Crystals of space group Pmmm: net spin moment per atom and volume per atom

The table lists the net spin moment per atom and volume per atom of 15 crystals of space group Pmmm, calculated with PBE+U in VASP. The mean atomic mass is derived from the formula alone.

<table>
<tr><th>crystal</th><th>net moment per atom (μB)</th><th>volume per atom (Å³)</th><th>mean atomic mass (u)</th></tr>
<tr><td>Sr3CaFe4O8</td><td>0.000</td><td>14.01</td><td>40.9</td></tr>
<tr><td>Ca2LaMn3O7</td><td>0.000</td><td>13.86</td><td>38.1</td></tr>
<tr><td>LaGdCo4Ni6</td><td>0.052</td><td>14.12</td><td>73.7</td></tr>
<tr><td>Ba3SrV4O12</td><td>0.100</td><td>12.50</td><td>44.8</td></tr>
<tr><td>KBa3V4O12</td><td>0.150</td><td>12.44</td><td>42.3</td></tr>
<tr><td>GdYNi10</td><td>0.321</td><td>13.61</td><td>69.4</td></tr>
<tr><td>Ba2LuNi3O7</td><td>0.385</td><td>13.39</td><td>56.7</td></tr>
<tr><td>Ba2YNi3O7</td><td>0.385</td><td>13.62</td><td>50.1</td></tr>
<tr><td>Ba2ScMn3O7</td><td>1.026</td><td>14.03</td><td>45.9</td></tr>
<tr><td>Sr2LaMn3O7</td><td>1.029</td><td>14.50</td><td>45.5</td></tr>
<tr><td>Ba2LuMn3O7</td><td>1.037</td><td>14.32</td><td>55.9</td></tr>
<tr><td>Ba2YMn3O7</td><td>1.053</td><td>14.60</td><td>49.3</td></tr>
<tr><td>Ba2LaMn3O7</td><td>1.071</td><td>15.27</td><td>53.1</td></tr>
<tr><td>Sr3Mn4CdO8</td><td>1.097</td><td>14.29</td><td>45.2</td></tr>
<tr><td>Gd3Pd4As4</td><td>1.962</td><td>20.13</td><td>108.8</td></tr>
</table>

With one element replaced by the next in its group, the net spin moment per atom grows each time: Ba2ScMn3O7 1.026 μB, Ba2YMn3O7 1.053 μB, Ba2LaMn3O7 1.071 μB. Crystals with a larger net spin moment per atom tend to have a larger volume per atom, though not in every case. Ba2LuNi3O7 runs against this: its net spin moment per atom is larger than that of LaGdCo4Ni6 (0.385 μB against 0.052 μB), yet its volume per atom is smaller (13.39 Å³ against 14.12 Å³).